**Point defects in crystals that contain tantalum, computed gap between filled and empty levels and maximum atomic spin moment**

The following table contains the gap between filled and empty levels and maximum atomic spin moment of 10 point defects in crystals that contain tantalum. All values are calculated, using PBE in CP2K. The geometries were not relaxed in these calculations but taken from an earlier relaxation with r2SCAN.

| crystal | crystal structure | defect | gap between filled and empty levels (eV) | max. spin moment of an atom (μB) |
|---|---|---|---|---|
| TaNbO5 | P1 | Ti-doped, cell of 42 atoms | 0.00 | 0.103 |
| YScTa2O8 | P2 | Hf-doped, cell of 48 atoms | 0.00 | 0.174 |
| TaAlO4 | Cmmm | Si-doped, cell of 24 atoms | 0.15 | 0.469 |
| TaNb3Al4O16 | Immm | Ge-doped, cell of 24 atoms | 0.00 | 0.489 |
| Ta2O5 | C2/m | 25% Sn | 1.34 | 0.552 |
| YTaO4 | P2/c | Y-on-Ta antisite, cell of 24 atoms | 0.40 | 0.597 |
| ScTaSi2O8 | I-4m2 | Sb-doped, cell of 36 atoms | 0.24 | 0.617 |
| KTaO3 | cubic perovskite | Ta vacancy, cell of 34 atoms | 0.00 | 0.667 |
| TaPO5 | C2/c | Sn-doped, cell of 28 atoms | 0.86 | 0.833 |
| Li2TaNbO6 | R3 | Li-on-Ta antisite, cell of 40 atoms | 0.00 | 1.055 |

For these crystals, knowing the gap between filled and empty levels gives little indication of the maximum atomic spin moment.